## Degree of spin polarisation near the Fermi level and maximum atomic spin moment of crystals that contain nickel from calculation

We calculated the degree of spin polarisation near the Fermi level and maximum atomic spin moment of 10 crystals that contain nickel with revPBE as implemented in Quantum ESPRESSO 7.5, and the table that follows reports the values obtained. The structures used here were not relaxed in the present calculations but had previously been relaxed with PBEsol. The mean atomic mass in the table is not a result of the calculations but follows directly from the chemical formula.

```
crystal    structure  degree of spin polarisation (%)  mean atomic mass (u)  max. spin moment of an atom (μB)
Mn2Ni5Pt        Pmmm                             10.7                 74.80                              3.15
Mn2CoNi5        Pmmm                             16.0                 57.78                              2.86
LaMn2Ni3      P6/mmm                             17.6                 70.81                              3.07
FeNiIr2        P-6m2                             36.3                124.74                              1.92
FeNiB2          Imma                             41.4                 34.04                              0.82
FeCo2Ni        P-6m2                             61.5                 58.10                              2.33
Ni2PdPt         Cmmm                             65.7                104.72                              0.78
CoNi2Pt         Pmmm                             68.4                 92.85                              1.89
CoNiCu          Imm2                             73.0                 60.39                              1.73
NiCuSn2O6         R3                             99.0                 45.57                              1.61
```

Crystals with a higher degree of spin polarisation near the Fermi level tend to have a smaller maximum atomic spin moment, although the trend is not strict. An exception to the trend appears when CoNi2Pt is compared with FeNiB2. The degree of spin polarisation near the Fermi level of CoNi2Pt, 68.4 %, is higher than that of FeNiB2, 41.4 %, and still its maximum atomic spin moment is larger, 1.89 μB against 0.82 μB.

The calculated degree of spin polarisation near the Fermi level reaches its largest value for NiCuSn2O6, namely 99.0 %, and its smallest for Mn2Ni5Pt, namely 10.7 %. The mean degree of spin polarisation near the Fermi level amounts to 14.8 % among the 3 crystals that contain manganese and to 63.6 % among the remaining ones.